**Crystals of three elements: Fermi velocity and net spin moment per atom**

This table lists the Fermi velocity and net spin moment per atom of 12 crystals of three elements. All values were calculated with PBE in FLEUR. The structures used here are not relaxed with the same method. They were relaxed earlier with PBEsol.

| crystal | structure | mean Fermi velocity (×10⁵ m/s) | net moment per atom (μB) |
|---|---|---|---|
| TiCu2Au | P4/mmm | 2.6 | 0.1 |
| Fe2NiPt | I4/mmm | 4.4 | 1.6 |
| FeCoNi2 | Heusler | 2.0 | 1.4 |
| TiCo2Sn | Heusler | 3.3 | 0.5 |
| ZrCrN2 | P4/mmm | 5.9 | 0.7 |
| Fe2PdPt | C2/m | 3.6 | 1.6 |
| TiMnGa2 | Pmmm | 3.2 | 0.6 |
| MnGaNi2 | Heusler | 4.2 | 1.0 |
| GaCoCu2 | Heusler | 3.8 | 0.2 |
| TiCo2Ag | P4/mmm | 2.4 | 0.2 |
| CrNiTe2 | P-3m1 | 3.9 | 0.7 |
| Fe2CoNi | R-3m | 2.4 | 1.7 |

The net spin moment per atom and the Fermi velocity do not follow each other in any clear way here. The 5 crystals that contain cobalt have a mean Fermi velocity of 2.8 ×10⁵ m/s. The others have a mean of 4.0 ×10⁵ m/s.